**Computed band gap, ionisation energy and electron affinity of selected films that contain phosphorus**

This table collects calculated band gap, ionisation energy and electron affinity for 11 films that contain phosphorus. The calculations were carried out in VASP with PBEsol.

| crystal | crystal structure | film | band gap (eV) | ionisation energy (eV) | electron affinity (eV) |
|---|---|---|---|---|---|
| Ba2PCl(11-20) | R-3m | 4.6 Å | 1.4 | 2.978 | 1.6 |
| In4BiSbP2(11-20) | – | 9 Å, Bi at the surface | 0.9 | 4.599 | 3.7 |
| In3SbP2(010) | Imm2 | 12.9 Å | 0.5 | 4.600 | 4.1 |
| Ga2AsP(110) | – | 8 Å, As at the surface | 0.9 | 4.993 | 4.1 |
| In2PN(11-20) | R3m | 5.7 Å | 0.4 | 5.021 | 4.6 |
| AlGaIn3P5(010) | Imm2 | 6.0 Å | 0.3 | 5.198 | 4.9 |
| Al4InAs2P3(100) | Imm2 | 6.0 Å | 0.2 | 5.306 | 5.1 |
| Al3AsP2(010) | Imm2 | 17.6 Å | 0.9 | 5.487 | 4.6 |
| AlGa3As2P2(010) | Cm | 3.9 Å | 1.7 | 5.500 | 3.8 |
| Al4GaAs2P3(11-20) | R3m | 3.9 Å | 1.9 | 5.754 | 3.8 |
| LiZnPS4(100) | I-4 | 8.6 Å | 2.6 | 6.248 | 3.6 |

Looking at the band gap, the two ends of the range are LiZnPS4(100) at 2.6 eV and Al4InAs2P3(100) at 0.2 eV. Crystals whose band gap is larger mostly turn out to have a smaller electron affinity. Al3AsP2(010) and In3SbP2(010) are a case where the tendency fails, since Al3AsP2(010) has the larger band gap (0.9 eV compared with 0.5 eV) but an electron affinity that is larger (4.6 eV compared with 4.1 eV). For the 5 crystals that contain indium, the average band gap comes to 0.5 eV, against 1.6 eV for the remaining crystals.